**The band gap and layer spacing of sheets that contain sulfur, as calculated**

Below, the band gap and layer spacing are listed for 12 sheets that contain sulfur. These values were obtained from calculations with LDA in Quantum ESPRESSO 7.5.

| crystal | form | band gap (eV) | layer spacing (Å) |
|---|---|---|---|
| PtSeS | 3 layers | 0.0 | 4.67 |
| MoSeS | 2 layers | 0.9 | 6.19 |
| WS2 | 3 layers | 1.1 | 6.07 |
| MoS2 | 2 layers | 1.2 | 6.03 |
| SiS2 | 2 layers | 1.2 | 5.72 |
| NbS2 | 5 layers | 0.0 | 5.95 |
| ZrSeS | turned 180°, S over Zr | 0.4 | 5.91 |
| HfS2 | turned 180°, S over S | 0.9 | 6.26 |
| ZrS2 | 5 layers | 0.7 | 5.65 |
| TaS2 | turned 180°, S over a hollow | 0.0 | 5.78 |
| MoTeS | 3 layers | 0.0 | 6.49 |
| WSeS | turned 180°, S over W | 1.0 | 6.23 |

The layer spacing ranges from 4.67 Å for PtSeS to 6.49 Å for MoTeS. In this table, the layer spacing does not follow the band gap in any clear way. The mean layer spacing is 6.24 Å among the 3 crystals that contain molybdenum and 5.80 Å among the others.